Density and mean nearest-neighbour distance of crystals of two elements

We calculated the density and mean nearest-neighbour distance of 11 crystals of two elements with PBEsol, using VASP, and list them in the table. Only the mean atomic mass is not a calculated result. It is obtained from the formula.

| crystal | structure | mean atomic mass (u) | density (g/cm³) | mean nearest-neighbour distance (Å) |
|---|---|---|---|---|
| Ag5Pt3 | Pm | 140.6 | 14.675 | 2.773 |
| CuAg | Pmmn | 85.7 | 10.028 | 2.640 |
| Sc5Pb3 | P6_3/mcm | 105.8 | 7.454 | 2.928 |
| Ba3P | P6_3/mcm | 110.7 | 3.413 | 3.086 |
| HfTa | R-3m | 179.7 | 15.214 | 3.027 |
| NbMo2 | CdI2 type | 94.9 | 9.879 | 2.738 |
| LaCd4 | I4/mmm | 117.7 | 7.929 | 2.906 |
| GaIn | CsCl type | 92.3 | 6.979 | 3.055 |
| ScBe5 | P6/mmm | 15.0 | 2.432 | 2.252 |
| Si11Ge | Pmm2 | 31.8 | 2.606 | 2.356 |
| TaGe | Pm | 126.8 | 12.093 | 2.671 |

The highest density belongs to HfTa (15.214 g/cm³) and the lowest to ScBe5 (2.432 g/cm³). Crystals with a higher mean atomic mass tend to have a higher density as well. One exception is Ba3P, which has a higher mean atomic mass than CuAg (110.7 u against 85.7 u) but a lower density (3.413 g/cm³ against 10.028 g/cm³). Comparing Ba3P with CuAg, the heavier atoms of Ba3P would by themselves raise its density, but they occupy more room, 53.88 Å³ per atom against 14.19 Å³. As density is the mean atomic mass over the volume per atom, this difference in volume is what makes Ba3P the less dense of the two.